## Calculated work function and surface energy for films that contain nickel

All values in the table come from vdW-DF-C09 calculations in SIESTA 5.4.2, and they cover the work function and surface energy of 9 films that contain nickel.

```
crystal         crystal structure    film  work function (eV)  surface energy (J/m²)
NiS(10-10)              NiAs type   5.9 Å                 5.3                  0.904
NiAs(11-20)             NiAs type   3.6 Å                 4.7                  1.070
InNi2Sn(110)              Heusler   9.0 Å                 4.4                  1.077
In2Ni3Bi2(001)               C2/m   5.1 Å                 4.1                  1.105
BaNi2P2(100)               I4/mmm   4.0 Å                 4.4                  1.265
Ga4Ni3(001)                  C2/m   9.3 Å                 4.3                  1.562
Ni2Cu3(001)                  Immm   6.2 Å                 4.8                  2.552
Ni2Cu5(100)                  C2/m  12.4 Å                 4.6                  2.634
Ni2Pt(100)                   Immm   4.0 Å                 4.6                  3.022
```

The largest work function belongs to NiS(10-10) (5.3 eV), while In2Ni3Bi2(001) has the smallest (4.1 eV). The surface energy and the work function don't seem to be related in any clear way here.